The table holds calculated Young's modulus, maximum zone-centre phonon frequency without LO shift and volume per atom of 11 crystals of space group Imm2. Method: MACE-MPA-0. Program: MACE.

| crystal | Young's modulus (GPa) | max. phonon at Γ, no LO shift (cm⁻¹) | volume per atom (Å³) |
|---|---|---|---|
| Al2GaAsN2 | 147.0 | 559.70 | 13.941 |
| Si4Ge4PbC | 72.5 | 489.37 | 20.971 |
| AlGaTlP3 | 86.8 | 395.86 | 22.878 |
| TaVP2 | 325.2 | 382.01 | 14.388 |
| CoNiPdSi6 | 90.2 | 355.09 | 14.142 |
| HfVP2 | 225.0 | 347.25 | 15.595 |
| Al2CoRh | 269.0 | 344.46 | 12.644 |
| Mg3Te2Se | 38.0 | 254.16 | 31.587 |
| VNiPt | 273.2 | 220.39 | 13.211 |
| NbNiPt | 217.4 | 195.04 | 14.768 |
| Zn2CdTe3 | 45.0 | 164.08 | 31.992 |

The maximum zone-centre phonon frequency without LO shift is highest for Al2GaAsN2 (559.70 cm⁻¹) and lowest for Zn2CdTe3 (164.08 cm⁻¹). Sorting by volume per atom gives no clear order in the maximum zone-centre phonon frequency without LO shift. Of the crystals in the table, 3 contain aluminium. Mean maximum zone-centre phonon frequency without LO shift of this group: 433.34 cm⁻¹. Mean maximum zone-centre phonon frequency without LO shift of the others: 300.92 cm⁻¹.